For 9 crystals of space group P3m1 that contain sulfur, the Debye temperature and c-axis phonon-limited hole mobility at 300 K were computed with Quantum ESPRESSO using PBEsol. The values are collected in the table below. Mobilities combine HSE06 bands (VASP) with GGA electron–phonon couplings (Quantum ESPRESSO).

\begin{tabular}{lrr}
\hline
crystal & elastic Debye temperature (K) & c-axis phonon-limited hole mobility at 300 K (cm²/(V s)) \\
\hline
MgZnSeS & 283 & 5.75 \\
MgCdS2 & 257 & 7.04 \\
AlAgS2 & 354 & 10.16 \\
MgCdSeS & 225 & 13.07 \\
CdZnS2 & 268 & 20.00 \\
Zn2SeS & 305 & 27.30 \\
ZnCdSeS & 239 & 27.35 \\
Zn2TeS & 265 & 29.59 \\
ZnBeS2 & 466 & 36.63 \\
\hline
\end{tabular}

At the upper end of the Debye temperature values stands ZnBeS2 with 466 K. The lower end is held by MgCdSeS, with 225 K. The Debye temperature gives little indication of the c-axis phonon-limited hole mobility at 300 K here. Of the crystals listed, 4 contain cadmium. Their mean Debye temperature is 247 K, against 335 K for the remainder.